The table below lists the effective electron mass and band gap of 11 crystals that contain oxygen, calculated with LDA in GPAW. The atomic positions and cell parameters were fixed at the result of a preceding relaxation with PBEsol. The mean atomic mass requires no calculation of the crystal, as it is fixed by the chemical formula. Calculations of this kind do not establish whether all of these crystals can be synthesised, and some of them exist only on paper.

\begin{tabular}{lrrr}
\hline
crystal & electron mass (mₑ) & mean atomic mass (u) & band gap (eV) \\
\hline
Hf3SnO8 (I-42m) & 0.71 & 65.2 & 3.603 \\
HfSiO4 (P2) & 0.66 & 45.1 & 4.564 \\
Al6TeO12 (R-3) & 0.57 & 25.3 & 3.365 \\
BaSrHf2O6 (Imm2) & 0.57 & 67.8 & 3.797 \\
KLaZr2O6 (P4/mmm) & 0.57 & 45.6 & 2.976 \\
YInO3 (R3c) & 0.38 & 50.3 & 2.617 \\
BaSrHfSnO6 (I-4) & 0.38 & 61.8 & 3.992 \\
ZnSiO3 (R32) & 0.33 & 28.3 & 3.243 \\
ZrHfPb2O6 (P4mm) & 0.32 & 78.0 & 2.081 \\
Mg2ZnCdO4 (P4mm) & 0.25 & 36.3 & 0.588 \\
ScZn2GaIn2O8 (Pm) & 0.24 & 43.1 & 1.588 \\
\hline
\end{tabular}

At the two ends of the range in band gap are Mg2ZnCdO4, with 0.588 eV, and HfSiO4, with 4.564 eV. There is a general tendency for the effective electron mass to be larger in crystals with a larger band gap. The tendency does not hold for BaSrHfSnO6 and Al6TeO12: with 3.992 eV the band gap of BaSrHfSnO6 is larger than the 3.365 eV of Al6TeO12, while the effective electron mass of BaSrHfSnO6, 0.38 mₑ, is smaller than that of Al6TeO12, 0.57 mₑ. Averaged over the 3 crystals that contain zinc, the band gap is 1.806 eV. For the others, the average is 3.374 eV.